What you see in the table are the lattice parameter c, maximum zone-centre phonon frequency without LO shift, elastic constant C12 and elastic constant C33 of 6 crystals of space group P-62m that contain iridium, calculated with PBEsol using the unnamed plane-wave code.

```
crystal      c (Å)  max. phonon at Γ, no LO shift (cm⁻¹)  C12 (GPa)  C33 (GPa)
Al2Ir        2.968                                435.55     169.32      277.1
HfIrSi       3.924                                402.90     153.38      360.5
Sc3Al3Ga2Ir  4.088                                382.35      54.28      200.3
Zr3Al3PdIr2  3.438                                330.45     104.97      168.3
Ti3In3Ir2    2.999                                271.16     122.48      266.2
ScIrSb       4.237                                258.17     128.77      232.2
```

The elastic constant C12 spans from 54.28 GPa for Sc3Al3Ga2Ir up to 169.32 GPa for Al2Ir. As a rough pattern, crystals with a higher elastic constant C12 also tend to have a higher elastic constant C33, though not every pair follows it. Not every pair fits. For Al2Ir the elastic constant C12 is 169.32 GPa and for HfIrSi it is 153.38 GPa, so Al2Ir is ahead there. Its elastic constant C33, however, is lower: 277.1 GPa for Al2Ir, 360.5 GPa for HfIrSi.